Computed change in volume per atom and distance to the site's neighbours of point defects in crystals that contain hafnium

The change in volume per atom and distance to the site's neighbours shown here for 9 point defects in crystals that contain hafnium were obtained by calculation, with MACE-MPA-0 as the method and MACE 0.3.16 as the program.

| crystal | crystal structure | defect | change in volume (%) | mean distance to neighbours (Å) |
|---|---|---|---|---|
| Sr2HfTiO6 | I4/m | 8.33% N | 0.71 | 2.0046 |
| Hf4CN3 | Cmmm | 16.7% B | 2.16 | 2.3044 |
| Hf2TiC3 | Immm | 16.7% N | -1.42 | 2.2840 |
| Zr2HfTiO8 | I-42m | V-doped, cell of 48 atoms | -0.33 | 1.7861 |
| Hf3Ge3N8 | Imm2 | 12.5% C | 1.95 | 2.1216 |
| ZrHfN2 | P-6m2 | 12.5% Se | 8.30 | 2.5345 |
| Li8HfO6 | R-3 | 8.33% N | 1.47 | 2.0802 |
| Hf2SN2 | P-3m1 | V-doped, cell of 30 atoms | -0.92 | 1.8987 |
| CaMg4Hf | P-6m2 | 25% Y | -0.94 | 3.5168 |

If we set the distance to the site's neighbours against the change in volume per atom, no clear pattern emerges for these crystals.